# Calculated minimum direct gap, density and mean nearest-neighbour distance of crystals that contain oxygen

For 6 crystals that contain oxygen, the minimum direct gap, density and mean nearest-neighbour distance were calculated with ωB97X using VASP. The results are collected in the following table. The mean atomic mass is derived from the formula alone and does not come from the calculations.

```
crystal  structure  minimum direct gap (eV)  density (g/cm³)  mean atomic mass (u)  mean nearest-neighbour distance (Å)
Li2O        rutile                   10.029             1.74                  9.96                                 1.90
K2O         rutile                    6.207             2.01                 31.40                                 2.67
Na2O        rutile                    7.010             2.06                 20.66                                 2.29
Rb2O        rutile                    5.703             3.42                 62.31                                 2.81
KInO2         R-3m                    6.804             4.57                 46.48                                 2.26
InAgO2        R-3m                    7.397             7.05                 63.67                                 2.12
```

There is a general tendency for the mean nearest-neighbour distance to be smaller in crystals whose minimum direct gap is larger. Na2O and KInO2 run against this tendency. Na2O has the larger minimum direct gap of the two (7.010 eV against 6.804 eV), yet its mean nearest-neighbour distance is larger (2.29 Å against 2.26 Å). For Li2O 1.90 Å, Na2O 2.29 Å, K2O 2.67 Å, Rb2O 2.81 Å, which differ only by one element taken down its group, the mean nearest-neighbour distance rises from each member to the next.